We ran MACE-MPA-0 calculations in MACE for 11 crystals of space group C2/m. The table gives the resulting bulk modulus and Young's modulus for each of them.

| crystal | bulk modulus (GPa) | Young's modulus (GPa) |
|---|---|---|
| Fe3CoNi8 | 206 | 260.71 |
| Ta3NbC4 | 372 | 525.23 |
| Bi4PClO4 | 44 | 57.33 |
| Y4BiAsO4 | 85 | 76.02 |
| Y2C3N6 | 113 | 111.93 |
| Zr2Hf4C3N3 | 258 | 351.32 |
| Ni5Pt | 218 | 239.06 |
| NiRu2 | 262 | 321.26 |
| Mg9Zn2CdO12 | 149 | 217.12 |
| TaCu | 166 | 107.15 |
| Ni2RhTe4 | 81 | 82.62 |

The bulk modulus is highest for Ta3NbC4 (372 GPa) and lowest for Bi4PClO4 (44 GPa). On the whole, a higher bulk modulus tends to come with a higher Young's modulus.

This does not hold for Y4BiAsO4 and Ni2RhTe4. The bulk modulus of Y4BiAsO4 is higher (85 GPa against 81 GPa), but its Young's modulus of 76.02 GPa is lower than the 82.62 GPa of Ni2RhTe4. Splitting the table helps here: the 3 crystals that contain oxygen have an average bulk modulus of 93 GPa, the other crystals one of 210 GPa.